Bulk modulus and elastic constant C44 across crystals of four elements

Here we collect 11 crystals of four elements. For each, the bulk modulus and elastic constant C44 were calculated with PET-OMat-S, using UPET 0.3.1.

\begin{tabular}{lrrr}
\hline
crystal & structure & bulk modulus (GPa) & C44 (GPa) \\
\hline
ZrTaNbN3 & P3m1 & 281.70 & 160.24 \\
HfPdRuSi2 & I-4m2 & 180.55 & 73.88 \\
InNiAuSn & P3m1 & 85.64 & 38.57 \\
ZnHgSeS & P4/mmm & 61.95 & 25.98 \\
Ge2SnPb3C2 & P3m1 & 48.80 & 25.89 \\
CaSc2GeO6 & Fm-3m & 118.19 & 15.50 \\
MgCd3SeS3 & P3m1 & 50.98 & 15.26 \\
MgCd2Te2Se & P3m1 & 36.55 & 12.14 \\
NaVCuN2 & P-4m2 & 77.79 & 10.07 \\
Cs2AgSbBr6 & Fm-3m & 22.66 & 8.18 \\
CsRbSnBr6 & F-43m & 7.67 & 4.60 \\
\hline
\end{tabular}

There is a general tendency for the elastic constant C44 to be higher in crystals whose bulk modulus is higher. An exception appears with NaVCuN2 and Ge2SnPb3C2. The elastic constant C44 of NaVCuN2 is lower (10.07 GPa, against 25.89 GPa for Ge2SnPb3C2), even though NaVCuN2 has the higher bulk modulus (77.79 GPa, against 48.80 GPa).